These are my r2SCAN results from GPAW for 9 point defects in crystals that contain sodium, listing the maximum atomic spin moment and gap between filled and empty levels of each.

```json
[
  {"crystal": "NaBiF6", "crystal structure": "Fm-3m", "defect": "Na vacancy, cell of 31 atoms", "max. spin moment of an atom (μB)": 0.08, "gap between filled and empty levels (eV)": 0.000},
  {"crystal": "Na2PtC2", "crystal structure": "P-3m1", "defect": "Na vacancy, cell of 29 atoms", "max. spin moment of an atom (μB)": 0.11, "gap between filled and empty levels (eV)": 0.000},
  {"crystal": "Na2CdSiO4", "crystal structure": "C222_1", "defect": "In-doped, cell of 32 atoms", "max. spin moment of an atom (μB)": 0.15, "gap between filled and empty levels (eV)": 0.030},
  {"crystal": "Na3P", "crystal structure": "P6_3/mmc", "defect": "Si-doped, cell of 24 atoms", "max. spin moment of an atom (μB)": 0.17, "gap between filled and empty levels (eV)": 0.000},
  {"crystal": "RbNa2BO3", "crystal structure": "Pmmn", "defect": "Si-doped, cell of 28 atoms", "max. spin moment of an atom (μB)": 0.19, "gap between filled and empty levels (eV)": 1.559},
  {"crystal": "KNaSe", "crystal structure": "half-Heusler", "defect": "Sb-doped, cell of 24 atoms", "max. spin moment of an atom (μB)": 0.28, "gap between filled and empty levels (eV)": 0.000},
  {"crystal": "NaGaSe2", "crystal structure": "I4/mcm", "defect": "Ga vacancy, cell of 31 atoms", "max. spin moment of an atom (μB)": 0.29, "gap between filled and empty levels (eV)": 0.000},
  {"crystal": "NaLaW2O8", "crystal structure": "I-4", "defect": "W vacancy (site 1 of 2), cell of 23 atoms", "max. spin moment of an atom (μB)": 0.33, "gap between filled and empty levels (eV)": 0.777},
  {"crystal": "NaLi3S2", "crystal structure": "Fd-3m", "defect": "S interstitial, cell of 25 atoms", "max. spin moment of an atom (μB)": 0.36, "gap between filled and empty levels (eV)": 0.000}
]
```

I get the largest maximum atomic spin moment for the S interstitial in NaLi3S2, 0.36 μB, and the smallest maximum atomic spin moment for the Na vacancy in NaBiF6, 0.08 μB. For these entries the maximum atomic spin moment and the gap between filled and empty levels look unrelated, at least without a clear trend one way or the other.